Values of densities of states near the Fermi level for 14 crystals of space group R3m are given below. They were calculated with VASP at the rSCAN level. Before these calculations, all structures had been relaxed with PBE. The mean atomic mass needs no calculation. It is fixed by the formula.

<table>
<tr><th>crystal</th><th>DOS within 0.2 eV of the Fermi level (states/eV per atom)</th><th>mean atomic mass (u)</th></tr>
<tr><td>Ga2CO</td><td>0.115</td><td>41.86</td></tr>
<tr><td>AlAgTe2</td><td>0.118</td><td>97.51</td></tr>
<tr><td>AlGaPN</td><td>0.125</td><td>35.42</td></tr>
<tr><td>B2SbN</td><td>0.181</td><td>39.35</td></tr>
<tr><td>Ge2Sn5C3</td><td>0.200</td><td>77.48</td></tr>
<tr><td>Ge2SnPb2</td><td>0.218</td><td>135.67</td></tr>
<tr><td>GePb2C</td><td>0.254</td><td>124.76</td></tr>
<tr><td>RuBiO3</td><td>0.320</td><td>71.61</td></tr>
<tr><td>V3IrO6</td><td>0.478</td><td>44.10</td></tr>
<tr><td>HgGeBiAs</td><td>0.540</td><td>139.28</td></tr>
<tr><td>TiNbSiC</td><td>0.585</td><td>45.22</td></tr>
<tr><td>Nb3Mn3Al2</td><td>0.667</td><td>62.19</td></tr>
<tr><td>HfNbSiC</td><td>0.682</td><td>77.87</td></tr>
<tr><td>ZrNbSiC</td><td>0.688</td><td>56.06</td></tr>
</table>

We find no clear trend of the mean atomic mass with the density of states near the Fermi level in this set. Consider TiNbSiC 0.585 states/eV per atom, ZrNbSiC 0.688 states/eV per atom, HfNbSiC 0.682 states/eV per atom. Only one element differs, moving down a group, but the density of states near the Fermi level goes up and down. The highest density of states near the Fermi level is found for ZrNbSiC, with 0.688 states/eV per atom. The lowest is found for Ga2CO, with 0.115 states/eV per atom. The 4 crystals that contain niobium have a mean density of states near the Fermi level of 0.655 states/eV per atom. The others have a mean of 0.255 states/eV per atom.